Here we have 8 crystals that contain sodium, and for each one the mean nearest-neighbour distance, band gap and density of states near the Fermi level were calculated with PBE, using GPAW.

| crystal | structure | mean nearest-neighbour distance (Å) | band gap (eV) | DOS within 0.2 eV of the Fermi level (states/eV per atom) |
|---|---|---|---|---|
| NaTl | Fd-3m | 3.3098 | 0.000 | 0.388 |
| NaInCuS3 | Imm2 | 2.4322 | 0.000 | 0.423 |
| Na6SiTe | P-6m2 | 2.9526 | 0.000 | 0.228 |
| NaInSe | P4/mmm | 2.8230 | 0.000 | 0.338 |
| Na2NiO6 | R-3 | 1.6947 | 0.000 | 0.444 |
| NaCuAs | P6_3/mmc | 2.6431 | 0.000 | 0.650 |
| NaSnHBr2 | P4/mmm | 2.7072 | 0.000 | 0.173 |
| NaYInAg | P4mm | 3.1584 | 0.000 | 0.648 |

NaTl comes out with the largest mean nearest-neighbour distance in the table, 3.3098 Å, while Na2NiO6 has the smallest, 1.6947 Å. Knowing the density of states near the Fermi level of a crystal here doesn't tell you much about its mean nearest-neighbour distance, since the two aren't related in any obvious way.